### Crystals that contain carbon compared by mean nearest-neighbour distance, elastic constant C13, elastic constant C11 and density

Using UPET at the PET-OMAD-S level, we computed the mean nearest-neighbour distance, elastic constant C13, elastic constant C11 and density of 10 crystals that contain carbon. The table collects these results.

```
crystal,structure,mean nearest-neighbour distance (Å),C13 (GPa),C11 (GPa),density (g/cm³)
CaAl2C2,P-3m1,2.1774,48.4,283,3.06
TiTaC2,P4/mmm,2.1798,100.0,489,10.06
GaCN2,P6_3/mmc,1.4847,34.5,110,4.19
Ge5C3,P3m1,2.0402,21.2,249,5.65
Zr3C2,R-3c,2.2948,93.4,267,6.56
GaB12C2,R-3m,1.6891,16.9,479,3.17
TaSiGeC,R3m,2.0523,139.2,163,7.37
GePb2C,P3m1,2.4177,39.6,67,8.42
NaCdC12,P6/mmm,1.6939,-10.1,584,2.47
Ta5NbC3,P31m,2.1772,141.4,410,13.99
```

Of the crystals in the table, Ta5NbC3 has the highest elastic constant C13, 141.4 GPa, and NaCdC12 has the lowest, -10.1 GPa. Compare the density with the elastic constant C13: where one is higher, the other is usually higher too. The tendency does not hold for Ge5C3 and CaAl2C2. The density of Ge5C3 is higher, 5.65 g/cm³ against 3.06 g/cm³, but its elastic constant C13, 21.2 GPa, is lower than that of CaAl2C2, 48.4 GPa. Split the table into the 3 crystals that contain tantalum and the rest. The mean elastic constant C13 is 126.9 GPa in the first group and 34.8 GPa in the second.